### Formation energy and band gap for a set of crystals of space group I4_1md

Here we collect calculated formation energy and band gap for 12 crystals of space group I4_1md. The calculations used PBEsol and were run in CP2K.

| crystal | formation energy (eV/atom) | band gap (eV) |
|---|---|---|
| TaAlO4 | -3.0331 | 2.618 |
| NbAs | -0.6825 | 0.000 |
| RuSiO4 | -1.8454 | 0.000 |
| TiMoN | -0.9960 | 0.000 |
| WMoN | -0.3680 | 0.000 |
| HfSiO4 | -3.0588 | 3.252 |
| VMoN | -0.7623 | 0.000 |
| ZrTiO4 | -3.2616 | 2.304 |
| TiSiO4 | -2.8590 | 1.487 |
| GeSnO4 | -1.6014 | 0.647 |
| HfTiO4 | -3.3823 | 2.331 |
| SiCO4 | -1.7670 | 4.663 |

The formation energy is highest for WMoN (-0.3680 eV/atom) and lowest for HfTiO4 (-3.3823 eV/atom). Crystals with a higher formation energy mostly have a smaller band gap, though this is a tendency and not a strict rule.

The trend does not hold for SiCO4 and ZrTiO4. The formation energy is -1.7670 eV/atom for SiCO4 and -3.2616 eV/atom for ZrTiO4, while the band gap is 4.663 eV and 2.304 eV respectively, so the band gap of SiCO4 is larger. Another exception is found for HfSiO4 and HfTiO4. With -3.0588 eV/atom, HfSiO4 has a higher formation energy than HfTiO4 with -3.3823 eV/atom, while the band gap of HfSiO4 (3.252 eV) is larger than that of HfTiO4 (2.331 eV). The mean formation energy is -2.6011 eV/atom for the 8 crystals that contain oxygen and -0.7022 eV/atom for all others.